**Computed distance to the site's neighbours and change in volume per atom, point defects in crystals that contain molybdenum**

The table lists the distance to the site's neighbours and change in volume per atom of 8 point defects in crystals that contain molybdenum, calculated with rVV10 in the unnamed code.

```
crystal    crystal structure                      defect  mean distance to neighbours (Å)  change in volume (%)
WMoTe4                  C2/m  Sb-doped, cell of 24 atoms                             3.02                  4.83
ZrMoSe4                P-6m2  Te-doped, cell of 24 atoms                             2.92                  1.53
MoSe2               P6_3/mmc                      25% Ca                             2.91                  5.64
WMoTe2Se2               P3m1                    16.7% Sb                             2.84                  3.04
Mo2TeSeS2               P3m1                       25% I                             2.83                 −0.06
TaWMoS6                 P3m1  Te-doped, cell of 36 atoms                             2.75                  2.28
WMoTe2S2                P3m1                    12.5% As                             2.57                  0.45
W2Mo2TeS7               P3m1   P-doped, cell of 36 atoms                             2.45                 −0.33
```

The distance to the site's neighbours ranges from 2.45 Å for P-doped W2Mo2TeS7 to 3.02 Å for Sb-doped WMoTe4. Distance to the site's neighbours and change in volume per atom mostly change together, with larger distances to the site's neighbours going along with larger changes in volume per atom. Te-doped ZrMoSe4 and WMoTe2Se2 with 16.7% Sb go against this. Te-doped ZrMoSe4 has the larger distance to the site's neighbours (2.92 Å against 2.84 Å), yet its change in volume per atom, 1.53 %, is smaller than that of WMoTe2Se2 with 16.7% Sb, 3.04 %. WMoTe2Se2 with 16.7% Sb and Mo2TeSeS2 with 25% I nearly match in distance to the site's neighbours (2.84 Å and 2.83 Å), whereas their changes in volume per atom stand clearly apart at 3.04 % and −0.06 %.